**Minimum optical phonon frequency, volume per atom and elastic constant C12 of crystals that contain mercury**

I calculated the minimum optical phonon frequency, volume per atom and elastic constant C12 of 14 crystals that contain mercury with PET-OMat-S+D3(BJ), running UPET, and set out the values in the table below.

| crystal | structure | min. optical phonon at Γ (cm⁻¹) | volume per atom (Å³) | C12 (GPa) |
|---|---|---|---|---|
| CdHgAsBr | R3m | 11 | 31.5 | 42 |
| Hg3TeSeS | P3m1 | 11 | 30.1 | 38 |
| CdHgTeS | P3m1 | 13 | 30.0 | 43 |
| HgPbI4 | P3m1 | 14 | 38.7 | 20 |
| Hg5TeSe4 | I-4m2 | 15 | 30.6 | 27 |
| Hg5TeSe2S2 | R3m | 15 | 29.1 | 38 |
| CdHg4Te5 | I-4m2 | 21 | 35.1 | 23 |
| Zn3HgTe4 | P3m1 | 22 | 29.9 | 35 |
| Cd4HgS5 | R3m | 22 | 25.3 | 46 |
| Zn3HgSe4 | P3m1 | 25 | 24.3 | 44 |
| Cd3HgSeS3 | P3m1 | 25 | 26.2 | 48 |
| Zn3HgS4 | P3m1 | 31 | 20.9 | 52 |
| Zn3HgSeS3 | P3m1 | 32 | 21.8 | 50 |
| HgSnS3 | R-3 | 43 | 22.6 | 54 |

On the whole, crystals with a larger volume per atom have a lower elastic constant C12, although there are exceptions. A counterexample: CdHgAsBr (volume per atom 31.5 Å³, elastic constant C12 42 GPa) and Zn3HgTe4 (volume per atom 29.9 Å³, elastic constant C12 35 GPa). The volume per atom of CdHgAsBr is larger, yet its elastic constant C12 is higher.

If I take only the 8 crystals that contain sulfur, the mean elastic constant C12 comes to 46 GPa. The remaining crystals give a mean of 32 GPa. Along Zn3HgS4 52 GPa, Zn3HgSe4 44 GPa, Zn3HgTe4 35 GPa, with one element replaced by the next one down its group each time, the elastic constant C12 decreases without interruption. No crystal in the table exceeds HgSnS3 in elastic constant C12 (54 GPa), and none falls below HgPbI4 (20 GPa). Calculations of this kind do not show whether all of these crystals can be made, and some of them exist only on paper.